The volume per atom, formation energy and density of states near the Fermi level shown for the following 8 crystals of space group P4/mmm were obtained by calculation, with PBE as the method and GPAW 26.7.0 as the code.

```json
[
  {"crystal": "TiTaSn2O6", "volume per atom (Å³)": 12.97, "formation energy (eV/atom)": -2.081, "DOS within 0.2 eV of the Fermi level (states/eV per atom)": 0.344},
  {"crystal": "Ca2CuSbO4", "volume per atom (Å³)": 13.97, "formation energy (eV/atom)": -1.652, "DOS within 0.2 eV of the Fermi level (states/eV per atom)": 0.221},
  {"crystal": "V2CN", "volume per atom (Å³)": 8.92, "formation energy (eV/atom)": -0.703, "DOS within 0.2 eV of the Fermi level (states/eV per atom)": 0.678},
  {"crystal": "Zn2Fe3Ni5", "volume per atom (Å³)": 11.65, "formation energy (eV/atom)": -0.124, "DOS within 0.2 eV of the Fermi level (states/eV per atom)": 0.592},
  {"crystal": "CoRu2W", "volume per atom (Å³)": 13.48, "formation energy (eV/atom)": -0.026, "DOS within 0.2 eV of the Fermi level (states/eV per atom)": 0.867},
  {"crystal": "AlTlNi2", "volume per atom (Å³)": 14.53, "formation energy (eV/atom)": -0.021, "DOS within 0.2 eV of the Fermi level (states/eV per atom)": 0.478},
  {"crystal": "Sn2SN", "volume per atom (Å³)": 19.68, "formation energy (eV/atom)": 0.440, "DOS within 0.2 eV of the Fermi level (states/eV per atom)": 0.627},
  {"crystal": "Co2Cu", "volume per atom (Å³)": 13.78, "formation energy (eV/atom)": 0.774, "DOS within 0.2 eV of the Fermi level (states/eV per atom)": 1.449}
]
```

At 1.449 states/eV per atom, the density of states near the Fermi level of Co2Cu is the highest in the set. At the other end is Ca2CuSbO4, with 0.221 states/eV per atom. On the whole, the density of states near the Fermi level and the formation energy rise together: a higher density of states near the Fermi level mostly goes with a higher formation energy. The trend does not hold for V2CN and AlTlNi2. Although V2CN has a higher density of states near the Fermi level (0.678 states/eV per atom versus 0.478 states/eV per atom), its formation energy is lower, at −0.703 eV/atom compared with −0.021 eV/atom. A further case is CoRu2W compared with Sn2SN. Although CoRu2W has the higher density of states near the Fermi level (0.867 states/eV per atom versus 0.627 states/eV per atom), its formation energy is lower, at −0.026 eV/atom versus 0.440 eV/atom.

With PBE, calculated volumes usually come out a little large, so densities come out a little low.